**A table of calculated formation energy, density and volume per atom for crystals that contain silver**

For 13 crystals that contain silver, the formation energy, density and volume per atom were computed at the PBEsol level with GPAW. The values are given in the table. The mean atomic mass in the table was obtained directly from the formula and not from the calculations.

| crystal | structure | mean atomic mass (u) | formation energy (eV/atom) | density (g/cm³) | volume per atom (Å³) |
|---|---|---|---|---|---|
| RbAgBr2 | P-3m1 | 88 | -1.0660 | 4.908 | 29.873 |
| AlGaAg2S4 | I-4 | 55 | -0.6392 | 4.361 | 20.975 |
| AgCl | wurtzite | 72 | -0.4017 | 4.678 | 25.438 |
| LaAgW2Se8 | I-4 | 104 | -0.3661 | 6.677 | 25.827 |
| Zn2InAgTe4 | I-42m | 108 | -0.3059 | 5.939 | 30.191 |
| Hf4CuAg | C2/m | 148 | -0.1359 | 12.830 | 19.098 |
| AgSbTe2 | R-3m | 121 | -0.0813 | 7.510 | 26.801 |
| Ga3Ag | P6_3/mmc | 79 | 0.0353 | 7.489 | 17.575 |
| Al4CuAg | P4/mmm | 47 | 0.0642 | 4.444 | 17.398 |
| Ag2Pt2WMo3 | Pmm2 | 135 | 0.1127 | 14.644 | 15.274 |
| TiCo2Ag | Pmm2 | 68 | 0.1333 | 8.628 | 13.165 |
| Co2Cu3Ag | Pm | 69 | 0.2070 | 9.577 | 12.033 |
| SrMgAgN | F-43m | 58 | 0.3101 | 5.223 | 18.583 |

Of the crystals listed, Zn2InAgTe4 had the largest volume per atom (30.191 Å³) and Co2Cu3Ag the smallest (12.033 Å³). Across the table, the volume per atom mostly decreased where the formation energy increased. One deviation concerned Zn2InAgTe4 and AlGaAg2S4. Although Zn2InAgTe4 had the higher formation energy, with -0.3059 eV/atom against -0.6392 eV/atom, its volume per atom (30.191 Å³) was larger than that of AlGaAg2S4 (20.975 Å³). A second deviation was observed for SrMgAgN, whose formation energy of 0.3101 eV/atom exceeded the 0.1127 eV/atom of Ag2Pt2WMo3, and whose volume per atom of 18.583 Å³ was nonetheless larger than that of Ag2Pt2WMo3 (15.274 Å³).